The table lists the change in volume per atom, maximum atomic spin moment and distance to the site's neighbours of 12 point defects in crystals that contain sulfur, which we calculate with PBEsol in the unnamed plane-wave code.

```
crystal,crystal structure,defect,change in volume (%),max. spin moment of an atom (μB),mean distance to neighbours (Å)
Lu4S5O,C2,5% As,0.583,0.34,2.795
CaSO4,Cmcm,"Y-doped, cell of 48 atoms",0.405,0.31,2.454
TiNiBi2S6,R3,"Hg-doped, cell of 40 atoms",-2.052,1.04,2.878
BaTiS4,C2/c,"Nb-doped, cell of 48 atoms",0.235,0.33,2.464
Zn4SeS3,P-43m,"In-doped, cell of 32 atoms",2.494,0.15,2.616
In2FeS4,spinel,"O-doped, cell of 28 atoms",-2.889,3.08,1.989
GeSnSeS3,P1,"Br-doped, cell of 36 atoms",1.908,0.14,2.701
ZnS,zinc blende,6.25% Rh,0.096,1.47,2.334
ZnAg2SnS4,Pmn2_1,"Sb-doped, cell of 32 atoms",2.261,0.16,2.683
Na2SO4,Fddd,"F-doped, cell of 28 atoms",2.950,0.16,2.173
KLuS2,C2/m,"Bi-doped, −1.5% biaxial strain in the (10-10) plane, cell of 36 atoms",1.462,0.28,3.002
PbS,rock salt,"Ni-doped, cell of 32 atoms",-0.746,0.98,2.744
```

- The largest maximum atomic spin moment belongs to O-doped In2FeS4, with 3.08 μB. At the other end, the maximum atomic spin moment of Br-doped GeSnSeS3 is smallest, with 0.14 μB.
- The maximum atomic spin moment and the change in volume per atom run in opposite directions, with a larger maximum atomic spin moment generally going with a smaller change in volume per atom.
- F-doped Na2SO4 departs from this trend: its maximum atomic spin moment is larger than that of Br-doped GeSnSeS3 (0.16 μB against 0.14 μB), yet its change in volume per atom is larger (2.950 % against 1.908 %).